The table below lists mean nearest-neighbour distance, ionisation energy and band gap for 14 single layers, all calculated with LDA in SIESTA 5.4.2.

```
crystal	mean nearest-neighbour distance (Å)	ionisation energy (eV)	band gap (eV)
Tl2Se	2.9749	4.543	1.042
PdPtS4	2.3635	6.400	1.148
Al2SeS	2.3748	6.059	1.997
TiSn2S6	2.4873	6.395	0.407
SnBi2Te4	3.0788	5.311	0.790
ZrBrN	2.3223	6.343	1.698
Cr2SiGeTe6	2.5505	5.070	0.218
SnO	2.2308	5.465	2.986
GeAs	2.4495	5.345	1.526
ZrMo2O8	1.7833	8.928	3.109
Ga2SeS	2.3885	6.067	2.399
LiClO4	1.5494	8.059	6.079
ScGaS3	2.3315	6.835	0.981
LiIO4	1.8539	8.548	2.032
```

In most cases, a crystal whose ionisation energy is higher has a smaller mean nearest-neighbour distance. Compared with SnO, TiSn2S6 has a higher ionisation energy, 6.395 eV against 5.465 eV. Even so, its mean nearest-neighbour distance of 2.4873 Å is larger than that of SnO, 2.2308 Å. In the comparison of PdPtS4 with ZrBrN, too, the tendency does not hold. With 6.400 eV, PdPtS4 has the higher ionisation energy of the two (ZrBrN: 6.343 eV), yet its mean nearest-neighbour distance of 2.3635 Å is larger than the 2.3223 Å found for ZrBrN.